### Results for crystals that contain boron: formation energy, minimum optical phonon frequency, band gap and maximum zone-centre phonon frequency without LO shift

This table contains 12 crystals that contain boron together with their formation energy, minimum optical phonon frequency, band gap and maximum zone-centre phonon frequency without LO shift. None of the values were taken from elsewhere, since I calculated all of them with PBE+D3(BJ) in the unnamed plane-wave code.

```
crystal	formation energy (eV/atom)	min. optical phonon at Γ (cm⁻¹)	band gap (eV)	max. phonon at Γ, no LO shift (cm⁻¹)
AlB5As6 (P-6m2)	0.65	-326	0.000	740
InBAsN (P-6m2)	0.50	-86	0.000	722
GaBAsN (P-6m2)	0.18	34	0.000	911
InB5P3N3 (Amm2)	0.16	-250	0.428	1619
AlB3SbN3 (Pmm2)	0.04	-201	0.000	1447
GaB5P3N3 (Amm2)	-0.04	-210	0.514	1573
InB3N4 (Imm2)	-0.07	-300	0.000	1637
AlB5P3N3 (Amm2)	-0.09	-250	0.535	1571
GaB3AsN3 (Pmm2)	-0.15	-127	0.788	1298
B4PN3 (P-6m2)	-0.23	-496	0.306	1660
AlB3AsN3 (Pmm2)	-0.33	-160	0.775	1327
Al2GaBN4 (P-6m2)	-0.34	-160	1.795	966
```

For AlB5P3N3 0.535 eV, GaB5P3N3 0.514 eV, InB5P3N3 0.428 eV, where only one element changes down a group, I found that the band gap goes down with each step. In general I found that a larger band gap goes together with a lower formation energy, but not in every case. For InB5P3N3 and InB3N4, the relation is reversed. The band gap of InB5P3N3 is larger (0.428 eV against 0.000 eV), but its formation energy is higher (0.16 eV/atom against −0.07 eV/atom). If I only take the 4 crystals that contain gallium, the mean band gap is 0.774 eV. The other crystals give a mean of 0.256 eV.

Some frequencies in the table are negative. These are imaginary frequencies, and they show that the structure is not stable as it is.